Crystals of space group Pm that contain sulfur, computed lattice parameter b and bulk modulus

This table holds lattice parameter b and bulk modulus for 7 crystals of space group Pm that contain sulfur, all calculated in VASP 6.6.1 at the PBE+D3(BJ) level.

| crystal | b (Å) | bulk modulus (GPa) |
|---|---|---|
| GeSnSe2S2 | 3.63 | 38 |
| Sb4TeSe3S2 | 4.02 | 37 |
| ZrSnSe2S2 | 3.70 | 33 |
| TaReS4 | 3.18 | 62 |
| ZrHfSe3S | 3.70 | 37 |
| W3MoTe2S6 | 3.24 | 58 |
| HfPtSe3S | 3.68 | 33 |

The table shows bulk modulus falling as lattice parameter b rises. Crystals with a larger lattice parameter b mostly have a lower bulk modulus. Compare Sb4TeSe3S2 and HfPtSe3S: lattice parameter b is 4.02 Å and 3.68 Å, bulk modulus is 37 GPa and 33 GPa. So Sb4TeSe3S2 has the larger lattice parameter b but the higher bulk modulus.